The 11 crystals that contain sulfur in the table come with their volume per atom, maximum zone-centre phonon frequency without LO shift, effective electron mass and minimum direct gap. These are r2SCAN+D4 results from the unnamed code.

```
crystal     structure  volume per atom (Å³)  max. phonon at Γ, no LO shift (cm⁻¹)  electron mass (mₑ)  minimum direct gap (eV)
CsS2O6           R-3m                11.005                                 777.7               0.275                    1.257
Au2SO4           Fddd                16.159                                1065.1               0.784                    1.580
LiAlS2       P6_3/mmc                19.268                                 681.8               0.510                    2.841
Li3SI              R3                20.953                                 483.3               0.353                    4.141
Bi2SCl2O        P-4m2                21.741                                 371.7               0.289                    1.944
MgZnCd2S4          Pm                22.949                                 344.1               0.205                    2.253
Ga3InSe2S2       P3m1                24.383                                 328.5               0.175                    1.526
SiS2             Ibam                24.607                                 625.5               0.903                    3.510
Ga4TeSe2S        P3m1                25.300                                 318.9               0.172                    1.104
Bi2SI2O         P-4m2                27.632                                 343.1               0.221                    1.876
K3SI               R3                42.586                                 229.0               0.388                    2.266
```

On the whole, the volume per atom is smaller in crystals whose maximum zone-centre phonon frequency without LO shift is higher. An example against the trend: SiS2 has a maximum zone-centre phonon frequency without LO shift of 625.5 cm⁻¹, Bi2SCl2O one of 371.7 cm⁻¹. The volume per atom of SiS2 is 24.607 Å³, which is larger than 21.741 Å³ for Bi2SCl2O. Au2SO4 has the highest maximum zone-centre phonon frequency without LO shift here (1065.1 cm⁻¹). K3SI has the lowest (229.0 cm⁻¹).